The table lists the work function and net spin moment per atom of 9 films that contain cobalt, as calculated with AM05 in SIESTA 5.4.2. Prior to these calculations, all structures were relaxed with PBE.

| crystal | crystal structure | film | work function (eV) | net moment per atom (μB) |
|---|---|---|---|---|
| CoPd3(111) | Cu3Au type | 8.9 Å | 5.00 | 0.79 |
| Co3W(0001) | P6_3/mmc | 4.1 Å | 4.74 | 0.48 |
| Fe2CoNi(110) | P4/mmm | 6.2 Å | 4.55 | 2.04 |
| FeCoPd(100) | I4mm | 5.6 Å | 4.29 | 1.72 |
| Fe3Co2Sb10(001) | – | 8 Å, Co at the surface | 4.22 | 0.34 |
| CoRh(11-20) | R-3m | 5.3 Å | 4.17 | 1.43 |
| Fe2CoNi2(001) | – | 13 Å, Co at the surface | 3.93 | 1.69 |
| Al6Co2Cu4Pt3(001) | – | 13 Å, Co at the surface | 3.93 | 0.10 |
| Fe4Co(001) | I4/mmm | 7.1 Å | 3.39 | 2.57 |

The net spin moment per atom does not follow the work function in any clear way here. Of all entries, Fe4Co(001) has the largest net spin moment per atom, at 2.57 μB, while Al6Co2Cu4Pt3(001) has the smallest, at 0.10 μB. For the 5 entries that contain iron, the mean net spin moment per atom comes to 1.67 μB. The other entries give a mean of 0.70 μB.